## Calculated bulk moduli of crystals of two elements

The bulk moduli given here for 9 crystals of two elements are results of BLYP calculations run in the unnamed plane-wave code. The mean atomic mass follows from the chemical formula alone.

| crystal | structure | mean atomic mass (u) | bulk modulus (GPa) |
|---|---|---|---|
| TiAs | P6_3/mmc | 61.4 | 103 |
| MoPt2 | Immm | 162.0 | 228 |
| CoAl | CsCl type | 43.0 | 163 |
| AuAl2 | fluorite | 83.6 | 87 |
| SrF2 | fluorite | 41.9 | 62 |
| CoSb | NiAs type | 90.3 | 108 |
| CoSi2 | fluorite | 38.4 | 145 |
| Rb2S | antifluorite | 67.7 | 14 |
| NbN | rock salt | 53.5 | 277 |

The highest bulk modulus in the table belongs to NbN, at 277 GPa, and the lowest to Rb2S, at 14 GPa. In this set, the bulk modulus does not follow the mean atomic mass in any clear way.